On the density of states near the Fermi level and formation energy of crystals that contain zirconium

Using CP2K 2026.2 with PBE, the density of states near the Fermi level and formation energy were computed for 13 crystals that contain zirconium. The table below summarises the results. No calculation was needed for the mean atomic mass, which was derived from the formula of each crystal.

```json
[
  {"crystal": "BaZrNbPbO6 (P4mm)", "DOS within 0.2 eV of the Fermi level (states/eV per atom)": 0.265, "formation energy (eV/atom)": -2.6165, "mean atomic mass (u)": 62},
  {"crystal": "ZrNb2C3 (P-3m1)", "DOS within 0.2 eV of the Fermi level (states/eV per atom)": 0.314, "formation energy (eV/atom)": -0.7153, "mean atomic mass (u)": 52},
  {"crystal": "ZrNb2MoN4 (Cm)", "DOS within 0.2 eV of the Fermi level (states/eV per atom)": 0.320, "formation energy (eV/atom)": -1.0038, "mean atomic mass (u)": 54},
  {"crystal": "Zr2Hf3N5 (R-3m)", "DOS within 0.2 eV of the Fermi level (states/eV per atom)": 0.329, "formation energy (eV/atom)": -1.8124, "mean atomic mass (u)": 79},
  {"crystal": "ZrHfNbN3 (I4mm)", "DOS within 0.2 eV of the Fermi level (states/eV per atom)": 0.344, "formation energy (eV/atom)": -1.5483, "mean atomic mass (u)": 67},
  {"crystal": "ZrHfNb2N4 (P2/m)", "DOS within 0.2 eV of the Fermi level (states/eV per atom)": 0.351, "formation energy (eV/atom)": -1.4805, "mean atomic mass (u)": 64},
  {"crystal": "Zr4Al2SbP (Pm)", "DOS within 0.2 eV of the Fermi level (states/eV per atom)": 0.351, "formation energy (eV/atom)": -0.7285, "mean atomic mass (u)": 71},
  {"crystal": "ZrTa2CN2 (Pm)", "DOS within 0.2 eV of the Fermi level (states/eV per atom)": 0.450, "formation energy (eV/atom)": -1.0034, "mean atomic mass (u)": 82},
  {"crystal": "ZrW2C3 (P-3m1)", "DOS within 0.2 eV of the Fermi level (states/eV per atom)": 0.452, "formation energy (eV/atom)": -0.2504, "mean atomic mass (u)": 82},
  {"crystal": "MgZrHg6 (P-6m2)", "DOS within 0.2 eV of the Fermi level (states/eV per atom)": 0.512, "formation energy (eV/atom)": -0.0548, "mean atomic mass (u)": 165},
  {"crystal": "ZrNiP (P-62m)", "DOS within 0.2 eV of the Fermi level (states/eV per atom)": 0.734, "formation energy (eV/atom)": -1.0706, "mean atomic mass (u)": 60},
  {"crystal": "ZrHf3 (P-6m2)", "DOS within 0.2 eV of the Fermi level (states/eV per atom)": 0.788, "formation energy (eV/atom)": -0.0172, "mean atomic mass (u)": 157},
  {"crystal": "ZrHg3 (Cu3Au type)", "DOS within 0.2 eV of the Fermi level (states/eV per atom)": 0.888, "formation energy (eV/atom)": -0.0833, "mean atomic mass (u)": 173}
]
```

Crystals with a higher density of states near the Fermi level tended to have a higher mean atomic mass as well. This tendency did not hold for ZrNiP and Zr2Hf3N5. Although ZrNiP had the higher density of states near the Fermi level (0.734 states/eV per atom against 0.329 states/eV per atom), its mean atomic mass of 60 u was lower than the 79 u of Zr2Hf3N5. The 5 crystals that contain niobium had a mean density of states near the Fermi level of 0.319 states/eV per atom, compared with 0.563 states/eV per atom for the others.